Calculated values (PBE+D3, SIESTA 5.4.2) of the density and mean nearest-neighbour distance are listed for 13 crystals that contain tin. Unlike the other columns, the mean atomic mass is not a result of the calculations but of the formula.

```
crystal,density (g/cm³),mean nearest-neighbour distance (Å),mean atomic mass (u)
SnPbSb2 (R3m),5.68,2.892,142.36
BaSnS2 (P2_1/c),4.49,2.755,80.04
Sn4Se3S5 (Cm),4.89,2.657,72.67
Sn3N4 (Fd-3m),7.03,2.162,58.88
Sn3N4 (P6_3/m),5.62,2.064,58.88
SnNCl (P3m1),4.96,2.344,56.06
CdSnO3 (Pnma),7.30,2.143,55.82
BaSnF4 (P4/nmm),5.14,2.368,55.34
Cd4SiSnO8 (P2/m),7.07,2.063,51.74
SnO2 (P4_2/mnm),6.49,2.105,50.24
ZnSnO3 (C2/m),6.06,1.986,46.42
MgSnO2 (P4mm),4.19,2.086,43.75
Li2SnN2 (P-3m1),5.14,2.118,32.12
```

The largest mean nearest-neighbour distance belongs to SnPbSb2, at 2.892 Å. The smallest belongs to ZnSnO3, at 1.986 Å. Mean atomic mass and mean nearest-neighbour distance mostly rise together: a higher mean atomic mass usually means a larger mean nearest-neighbour distance. This does not hold for Cd4SiSnO8 and Li2SnN2. The mean atomic mass of Cd4SiSnO8, 51.74 u, exceeds the 32.12 u of Li2SnN2, but the mean nearest-neighbour distance of Cd4SiSnO8 is smaller: 2.063 Å against 2.118 Å.